**Computed band gap, density and volume per atom across crystals of space group R-3m that contain tellurium**

Here we collect 10 crystals of space group R-3m that contain tellurium and their band gap, density and volume per atom. Every value was calculated with PBE, using the unnamed code.

| crystal | band gap (eV) | density (g/cm³) | volume per atom (Å³) |
|---|---|---|---|
| Ge3Te2S | 0.00 | 5.655 | 24.72 |
| Te2Se | 0.00 | 6.469 | 28.59 |
| GeSnTe2 | 0.27 | 6.185 | 29.97 |
| Cd3TeO2 | 0.46 | 4.445 | 30.93 |
| TiSnTe3 | 0.00 | 5.859 | 31.14 |
| CdTe6 | 0.00 | 6.587 | 31.62 |
| MgTe4 | 0.00 | 5.288 | 33.58 |
| Ba2TeSe | 1.70 | 4.966 | 40.23 |
| BaTe | 1.66 | 4.973 | 44.23 |
| K3NaTe2 | 1.24 | 1.612 | 67.92 |

On the whole, the band gap and the density move in opposite directions: a larger band gap tends to come with a lower density. GeSnTe2 and MgTe4 go the other way. Although the band gap of GeSnTe2 (0.27 eV) is larger than that of MgTe4 (0.00 eV), the density of GeSnTe2 (6.185 g/cm³) is higher than that of MgTe4 (5.288 g/cm³).